**Calculated ionisation energy, electron affinity and band gap of films that contain oxygen**

The following table gives calculated ionisation energy, electron affinity and band gap for 9 films that contain oxygen. The calculations used PBEsol as implemented in GPAW 26.7.0.

```
crystal	crystal structure	film	ionisation energy (eV)	electron affinity (eV)	band gap (eV)
Ca4SbAsO(100)	I4mm	4.6 Å	2.728	1.696	1.032
Ca4P2O(100)	I4/mmm	4.5 Å	3.070	1.955	1.115
TiO2(001)	–	7 Å, Ti at the surface	5.694	4.251	1.444
Mg2Pt3O8(0001)	R-3m	9.7 Å	7.059	5.333	1.726
Ga3InO6(100)	–	12 Å, In at the surface	6.954	4.837	2.117
Ba2SnO4(001)	–	13 Å, Ba at the surface	3.798	1.290	2.507
ZrO2(001)	rutile	8.1 Å	5.190	2.155	3.035
TaAlO4(010)	Pbcn	11.3 Å	7.129	3.810	3.319
Sc2O3(0001)	P-3m1	11.1 Å	7.029	3.176	3.853
```

Of all entries, the largest electron affinity belongs to Mg2Pt3O8(0001) (5.333 eV) and the smallest electron affinity to Ba2SnO4(001) (1.290 eV). A larger electron affinity tends to go with a higher ionisation energy, although not in every case.

One departure from the trend concerns TiO2(001) and Sc2O3(0001). The electron affinity is 4.251 eV for TiO2(001) and 3.176 eV for Sc2O3(0001), while the ionisation energy is 5.694 eV and 7.029 eV respectively, so the ionisation energy of TiO2(001) is lower. The tendency is also broken by Ga3InO6(100) and TaAlO4(010), since the larger electron affinity belongs to Ga3InO6(100) (4.837 eV, against 3.810 eV for TaAlO4(010)) while Ga3InO6(100) has the lower ionisation energy (6.954 eV, against 7.129 eV).